Using SIESTA 5.4.2 and the AM05 method, we computed the effective electron mass and band gap for 19 crystals that contain oxygen, and the table gathers them in one place. The atomic positions and cell shapes come from an earlier relaxation with PBE, a different method from the one used for the values themselves. Only the mean atomic mass does not come from the calculations, since it is determined by the formula.

```
crystal             electron mass (mₑ)  band gap (eV)  mean atomic mass (u)
MgZn4O5 (Cm)                      0.19          1.216                 36.58
NiSnO3 (R-3)                      0.24          0.356                 45.08
HfGe2SnO8 (I-4)                   0.25          1.935                 47.54
AlInO3 (R3)                       0.26          2.158                 37.96
YAl4Ga2InO12 (R3)                 0.31          2.714                 32.15
LaAl2BiO6 (R32)                   0.32          2.568                 49.78
KYTi2O6 (P4/mmm)                  0.56          1.535                 31.97
Si2CO6 (C222)                     0.58          5.777                 18.24
HfSi2O6 (C222)                    0.60          5.033                 36.74
Ba2ZrTiO6 (Pmm2)                  0.67          2.238                 50.97
LaLuAl2O6 (I-42m)                 0.73          3.799                 46.38
KNa2Nb3O9 (P3m1)                  0.80          2.266                 33.85
NbSbH2O6 (R-3)                    0.88          1.930                 31.27
LaLuO3 (I4/mcm)                   0.91          2.258                 72.38
LaYAl2O6 (R32)                    1.28          4.505                 37.78
LaTiAlSnO6 (F-43m)                1.39          2.006                 42.85
Zr3HfO8 (P1)                      1.81          3.721                 48.35
HfNiO3 (R-3)                      2.16          0.804                 57.04
TiNiO3 (R-3)                      2.21          0.571                 30.91
```

There is no evident pattern connecting the effective electron mass with the mean atomic mass among these crystals. The 3 crystals that contain nickel have a mean effective electron mass of 1.54 mₑ, while the rest average 0.72 mₑ.